## Calculated minimum direct gaps of crystals of three elements

For 10 crystals of three elements, the table gives the minimum direct gaps. These are calculated values, obtained with LDA in GPAW 26.7.0. The atomic positions and cell shapes come from an earlier relaxation with PBEsol. Unlike the other columns, the mean atomic mass needs no calculation of this kind, since the formula alone fixes it.

```
crystal          mean atomic mass (u)  minimum direct gap (eV)
NaInCl4 (R-3m)                  46.60                      2.2
InTl2Br3 (Cmmm)                127.22                      1.1
K4BeSb2 (R-3m)                  58.42                      0.7
GaCuI4 (I-4)                   106.81                      1.6
TiGeO4 (Cmmm)                   30.75                      1.2
In6MoO12 (R-3)                  51.41                      2.1
SiGeO4 (Pmn2_1)                 27.45                      2.9
SiGe5N8 (Pm)                    35.95                      2.6
WMoS6 (P2_1)                    59.02                      1.1
KAlO2 (Fd-3m)                   24.52                      2.8
```

- Crystals with a higher mean atomic mass mostly have a smaller minimum direct gap.
- NaInCl4 and TiGeO4 go against the tendency. Although the mean atomic mass of NaInCl4 is higher (46.60 u versus 30.75 u), its minimum direct gap is larger than that of TiGeO4 (2.2 eV versus 1.2 eV).
- The minimum direct gap is largest for SiGeO4, at 2.9 eV, and smallest for K4BeSb2, at 0.7 eV.
- The 4 crystals that contain oxygen have a mean minimum direct gap of 2.2 eV, the others one of 1.6 eV.